Crystals of space group Pmn2_1: formation energy and mean nearest-neighbour distance

For 11 crystals of space group Pmn2_1, the formation energy and mean nearest-neighbour distance are given in the following table. The values were obtained from calculations with MACE-MPA-0 in MACE 0.3.16.

| crystal | formation energy (eV/atom) | mean nearest-neighbour distance (Å) |
|---|---|---|
| NiCu2Sn | −0.063 | 2.592 |
| Ag3PSe4 | −0.122 | 2.406 |
| CuAgSb2Se4 | −0.210 | 2.538 |
| OsAsP | −0.385 | 2.355 |
| Mn2AsP | −0.479 | 2.307 |
| PdPtSi2 | −0.630 | 2.441 |
| CdBi2O6 | −0.959 | 2.158 |
| ZrHfN | −1.284 | 2.248 |
| ZnCdO2 | −1.339 | 2.051 |
| SiPbO4 | −1.694 | 1.904 |
| GaHO2 | −1.709 | 1.393 |

As a rule, crystals with a larger mean nearest-neighbour distance are seen to have a higher formation energy as well, although there are exceptions. An exception to this tendency is formed by PdPtSi2 and OsAsP. The mean nearest-neighbour distance of PdPtSi2 is larger (2.441 Å against 2.355 Å), yet its formation energy (−0.630 eV/atom) is lower than that of OsAsP (−0.385 eV/atom). The mean nearest-neighbour distance ranges from 1.393 Å for GaHO2 to 2.592 Å for NiCu2Sn.